Change in volume per atom, substitution energy and distance to the site's neighbours in a set of titanium-doped crystals that contain tellurium

The table below lists the change in volume per atom, substitution energy and distance to the site's neighbours of 9 titanium-doped crystals that contain tellurium, all of which were calculated with r2SCAN in the unnamed code.

| crystal | crystal structure | defect | change in volume (%) | substitution energy (eV) | mean distance to neighbours (Å) |
|---|---|---|---|---|---|
| Sc6TeO12 | R-3 | Ti-doped, cell of 38 atoms | 0.0 | 2.083 | 2.00 |
| GaInAg2Te4 | I-4 | Ti-doped, cell of 40 atoms | 0.5 | −0.334 | 2.69 |
| Mg2AlAgTe4 | I-42m | Ti-doped, cell of 40 atoms | 0.6 | 0.223 | 2.70 |
| MgTe | wurtzite | Ti-doped, cell of 48 atoms | 0.1 | 1.335 | 2.81 |
| HfTe2 | Fd-3m | Ti-doped, cell of 48 atoms | −0.9 | 0.605 | 2.82 |
| ZrTe | WC type | Ti-doped, cell of 36 atoms | −0.6 | 0.795 | 2.87 |
| Mo3Te4 | R-3 | Ti-doped, cell of 28 atoms | 0.1 | −0.744 | 2.88 |
| Zr5Te4 | I4/m | Ti-doped, cell of 27 atoms | −0.9 | 0.529 | 2.94 |
| GeTe | R3m | Ti-doped, cell of 32 atoms | −1.0 | −0.884 | 2.97 |

Crystals with a larger change in volume per atom tend to have a smaller distance to the site's neighbours, although this is a general tendency and not a strict rule. Not all crystals fit this pattern, as the case of Ti-doped Mg2AlAgTe4 and Ti-doped Sc6TeO12 shows: the change in volume per atom of Ti-doped Mg2AlAgTe4 is larger (0.6 % against 0.0 %), while its distance to the site's neighbours is larger (2.70 Å against 2.00 Å). Another case that goes against the trend involves Ti-doped Mo3Te4 and Ti-doped HfTe2, where the change in volume per atom of Ti-doped Mo3Te4 (0.1 %) is larger than that of Ti-doped HfTe2 (−0.9 %), while the distance to the site's neighbours of Ti-doped Mo3Te4, at 2.88 Å, is larger than that of Ti-doped HfTe2, at 2.82 Å. The distance to the site's neighbours ranges from 2.00 Å for Ti-doped Sc6TeO12, which has the smallest distance to the site's neighbours, up to 2.97 Å for Ti-doped GeTe, which has the largest distance to the site's neighbours.

All defects considered here are neutral, and their energies refer to atoms exchanged with the pure elements.